Table of defect formation energy, maximum atomic spin moment and density of states near the Fermi level for point defects in crystals that contain nickel

This page collects the calculated defect formation energy, maximum atomic spin moment and density of states near the Fermi level of 10 point defects in crystals that contain nickel, obtained with PBE in Quantum ESPRESSO.

```
crystal    crystal structure                                                                     defect  defect formation energy (eV)  max. spin moment of an atom (μB)  DOS within 0.4 eV of the Fermi level (states/eV per atom)
FeNiN                 P4/mmm                                        Fe-on-Ni antisite, cell of 24 atoms                           0.1                              2.07                                                      0.884
Ni2Cu              CdI2 type                                        Ni-on-Cu antisite, cell of 27 atoms                           0.1                              0.60                                                      1.261
VNi3                  I4/mmm                                         Ni-on-V antisite, cell of 36 atoms                           0.2                              0.34                                                      1.006
Ni2Pd              CdI2 type                                           O interstitial, cell of 28 atoms                           0.3                              0.80                                                      1.435
Al2CoNi                 Imm2                                 Co vacancy (site 3 of 3), cell of 23 atoms                           0.6                              0.39                                                      0.515
Ni                      R-3m  N interstitial, +1.6% biaxial strain in the (111) plane, cell of 28 atoms                           0.8                              0.70                                                      1.516
Fe2Ni3Pt3              P-4m2                       Fe vacancy (next to 4 Ni and 8 Pt), cell of 31 atoms                           1.2                              3.22                                                      0.887
FeNi3                 I4/mmm                                 Ni vacancy (site 1 of 2), cell of 31 atoms                           1.5                              2.90                                                      0.952
CoNiCu                  P3m1                                               Ni vacancy, cell of 26 atoms                           1.6                              1.80                                                      1.087
V6Ni16Si7              Fm-3m                          Ni-on-Si antisite (site 2 of 2), cell of 29 atoms                           2.6                              0.75                                                      0.991
```

No clear trend connects maximum atomic spin moment with density of states near the Fermi level in this table. The N interstitial in Ni has the highest density of states near the Fermi level in the table, 1.516 states/eV per atom, and the Co vacancy in Al2CoNi the lowest density of states near the Fermi level, 0.515 states/eV per atom.